Crystals that contain zinc: density, formation energy and mean nearest-neighbour distance

All values in this table were calculated with PBEsol, using GPAW 26.7.0. It covers the density, formation energy and mean nearest-neighbour distance of 7 crystals that contain zinc.

```
crystal	structure	density (g/cm³)	formation energy (eV/atom)	mean nearest-neighbour distance (Å)
ZnPb4Te3S2	C2/m	7.8	-0.3347	2.785
ZnRh2O4	spinel	7.2	-0.9120	2.010
ZnGa4	Ccce	6.4	0.0292	2.593
TiZn	R-3m	6.2	-0.0474	2.734
Zn2CdO3	I-4m2	6.2	-1.2879	2.010
MgZnCo4O8	F-43m	5.7	-1.4207	1.913
ZnCr2Se4	spinel	5.7	-0.5473	2.456
```

The formation energy was highest for ZnGa4 (0.0292 eV/atom) and lowest for MgZnCo4O8 (-1.4207 eV/atom). In most cases, the crystals with the higher formation energy also showed the larger mean nearest-neighbour distance. Against the tendency, ZnGa4 shows a higher formation energy than ZnPb4Te3S2 (0.0292 eV/atom vs. -0.3347 eV/atom), while its mean nearest-neighbour distance is smaller (2.593 Å vs. 2.785 Å). Averaged over the 3 crystals that contain oxygen, the formation energy was -1.2069 eV/atom. For the rest it was -0.2251 eV/atom.